# Calculated elastic constant C12, elastic constant C33 and Poisson's ratio of crystals of space group I4/mmm that contain platinum

For 12 crystals of space group I4/mmm that contain platinum, the elastic constant C12, elastic constant C33 and Poisson's ratio given below were calculated with EAM using LAMMPS 22 Jul 2025.

```
crystal   C12 (GPa)  C33 (GPa)  Poisson's ratio
Pd3Pt5          210      335.7           0.3920
CuPt8           206      350.4           0.3810
Fe2PdPt5        186      340.9           0.3701
ZrPt8           173      235.6           0.4297
Fe2PdPt         172      201.4           0.3694
NiCu2Pt         169      218.7           0.3525
Ni2PdPt         167      229.8           0.3724
Fe3Pd4Pt        163      218.8           0.3498
Au8Pt           129      191.5           0.4210
Cu2AgPt         111      151.9           0.3572
Al4Pt            76      119.3           0.3300
Cu8Pt            51      168.2           0.3101
```

A higher elastic constant C12 tends to go with a higher Poisson's ratio. Although the elastic constant C12 of Fe2PdPt5 is higher than that of Au8Pt (186 GPa against 129 GPa), its Poisson's ratio is lower (0.3701 against 0.4210). The highest Poisson's ratio, 0.4297, belongs to ZrPt8, the lowest, 0.3101, to Cu8Pt.